### Computed minimum direct gaps for a set of crystals of space group Pmn2_1

Calculated values of the minimum direct gaps are presented for 9 crystals of space group Pmn2_1. The calculations were carried out with VASP at the TPSS level. The geometries used here were obtained from earlier relaxations with PBEsol. Values of the mean atomic mass are derived from the formula rather than from the calculations.

| crystal | minimum direct gap (eV) | mean atomic mass (u) |
|---|---|---|
| In2SbCl | 0.57 | 96.71 |
| Ba2CdHgO4 | 0.80 | 81.46 |
| Ba2CdHgTe4 | 1.05 | 137.26 |
| Ba2CdHgSe4 | 1.14 | 112.94 |
| GaCd2AgS4 | 1.30 | 66.33 |
| Ba2CdHgS4 | 1.58 | 89.49 |
| InHO2 | 2.17 | 36.96 |
| SnSiO4 | 2.20 | 35.13 |
| Li3PO4 | 6.43 | 14.47 |

- A higher mean atomic mass is, for the most part, accompanied by a smaller minimum direct gap.
- Ba2CdHgTe4 and In2SbCl run counter to this tendency. The mean atomic mass of Ba2CdHgTe4 (137.26 u) exceeds that of In2SbCl (96.71 u), whereas the minimum direct gap of Ba2CdHgTe4 (1.05 eV) is larger than that of In2SbCl (0.57 eV).
- The mean minimum direct gap is 2.90 eV for the 4 crystals that contain oxygen and 1.13 eV for all others.
- For Ba2CdHgO4 0.80 eV, Ba2CdHgS4 1.58 eV, Ba2CdHgSe4 1.14 eV, Ba2CdHgTe4 1.05 eV, where one element moves down its group while the rest of the composition is unchanged, the minimum direct gap rises at some steps and falls at others.